**Calculated ionisation energy, minimum direct gap and mean nearest-neighbour distance of sheets that contain sulfur**

The table below lists the ionisation energy, minimum direct gap and mean nearest-neighbour distance of 9 sheets that contain sulfur, all calculated with PBE in SIESTA.

```
crystal,ionisation energy (eV),minimum direct gap (eV),mean nearest-neighbour distance (Å)
BiSBr,6.58,1.9,2.8722
ZrS2,6.47,1.6,2.5783
GaSBr,6.23,1.6,2.4852
PtSn3S8,6.43,1.6,2.5050
GaInSeS,5.90,1.4,2.5510
As2S3,5.53,1.2,2.3855
ZrSn3S8,6.69,0.7,2.6080
TiSnS4,6.52,0.6,2.4955
TiPtSe2S2,5.54,0.3,2.4866
```

The largest mean nearest-neighbour distance in the table belongs to BiSBr, at 2.8722 Å, and the smallest to As2S3, at 2.3855 Å. The ionisation energy and the mean nearest-neighbour distance tend to rise together: a higher ionisation energy mostly goes with a larger mean nearest-neighbour distance. One case running against this is TiSnS4, whose ionisation energy (6.52 eV) exceeds that of GaInSeS (5.90 eV) while its mean nearest-neighbour distance (2.4955 Å) is smaller than that of GaInSeS (2.5510 Å).